Below are 11 oxygen vacancies with their defect formation energy and maximum atomic spin moment. The values were calculated with PBEsol, using Quantum ESPRESSO.

```
crystal    crystal structure                                                    defect  defect formation energy (eV)  max. spin moment of an atom (μB)
K2CoSe2O6               R-3m                               O vacancy, cell of 32 atoms                          2.50                             2.449
Mg2ZnCuO4              P-6m2       O vacancy (next to 3 Cu and 2 Mg), cell of 31 atoms                          2.69                             0.395
GeFe2O4               spinel                               O vacancy, cell of 27 atoms                          2.77                             3.446
CrO2                P4_2/mnm                               O vacancy, cell of 23 atoms                          3.40                             1.807
MgAl4CuO8              F-43m       O vacancy (next to 3 Al and 1 Cu), cell of 27 atoms                          3.82                             0.000
VSnO4                   Cmmm        O vacancy (next to 1 Sn and 2 V), cell of 23 atoms                          4.08                             1.071
V2MnO6                  C2/m                 O vacancy (site 3 of 3), cell of 26 atoms                          4.14                             3.634
Li3VCo2O6               C2/m  O vacancy (next to 1 Co, 3 Li and 2 V), cell of 23 atoms                          4.38                             1.214
CrGaO3                   R3c                               O vacancy, cell of 39 atoms                          4.80                             2.408
Sr2ZrRuO6               I4/m                 O vacancy (6-fold site), cell of 29 atoms                          4.94                             1.220
TaNb2VO8                Cmm2                 O vacancy (site 2 of 4), cell of 23 atoms                          5.95                             1.480
```

Across these crystals, the maximum atomic spin moment says little about the defect formation energy. The maximum atomic spin moment is largest for the O vacancy in V2MnO6 (3.634 μB) and smallest for the O vacancy in MgAl4CuO8 (0.000 μB). With maximum atomic spin moments of 2.449 μB and 2.408 μB, the O vacancy in K2CoSe2O6 and the O vacancy in CrGaO3 are close in maximum atomic spin moment, yet their defect formation energies of 2.50 eV and 4.80 eV are not. The defects are neutral, and their energies are for atoms exchanged with the pure elements.